The table below lists the basal-plane product of resistivity and mean free path, basal-plane Drude plasma energy, maximum zone-centre phonon frequency without LO shift and minimum optical phonon frequency of 12 crystals that contain magnesium, as calculated with PBEsol in the unnamed code.

```
crystal  structure  basal-plane product of resistivity and mean free path (×10⁻¹⁶ Ω m²)  basal-plane Drude plasma energy (eV)  max. phonon at Γ, no LO shift (cm⁻¹)  min. optical phonon at Γ (cm⁻¹)
MgRu       WC type                                                                  6.6                                 5.906                                 327.6                              157
MgTiPt2     P4/mmm                                                                 11.8                                 4.456                                 315.1                               78
MgTaPt2     P4/mmm                                                                 12.2                                 5.599                                 293.0                               91
BaMgSi3      I-4m2                                                                 18.6                                 4.426                                 333.5                              118
SrMgGe       P-6m2                                                                 47.2                                 1.843                                 289.0                               62
LiMg2P2     I4/mmm                                                                 19.7                                 3.711                                 345.2                             −118
MgB2        P6/mmm                                                                  8.3                                 7.272                                 693.8                              342
BaMgAl3      I-4m2                                                                 19.1                                 4.207                                 322.4                              107
Mg3In2        R-3m                                                                  8.2                                 8.683                                 220.1                               75
MgZn2Cu     P4/mmm                                                                  9.6                                 8.037                                 234.7                              129
BaMg4       I4/mmm                                                                 11.6                                 5.177                                 229.7                               83
BaMgGa      P4/nmm                                                                 14.3                                 3.573                                 225.8                               67
```

The basal-plane Drude plasma energy ranges from 1.843 eV for SrMgGe to 8.683 eV for Mg3In2. Taken as a whole, the data suggest that a larger basal-plane product of resistivity and mean free path is usually accompanied by a lower basal-plane Drude plasma energy. BaMgAl3 and BaMgGa illustrate that the relation is not strict: BaMgAl3 has the larger basal-plane product of resistivity and mean free path of the two (19.1 ×10⁻¹⁶ Ω m² against 14.3 ×10⁻¹⁶ Ω m²), yet the higher basal-plane Drude plasma energy (4.207 eV against 3.573 eV). MgZn2Cu is a further exception when compared with MgRu. Its basal-plane product of resistivity and mean free path is larger (9.6 ×10⁻¹⁶ Ω m², compared with 6.6 ×10⁻¹⁶ Ω m² for MgRu), whereas its basal-plane Drude plasma energy is higher (8.037 eV, compared with 5.906 eV).

In the table below, a negative frequency denotes an imaginary mode. Its presence indicates that the structure is not stable in this form.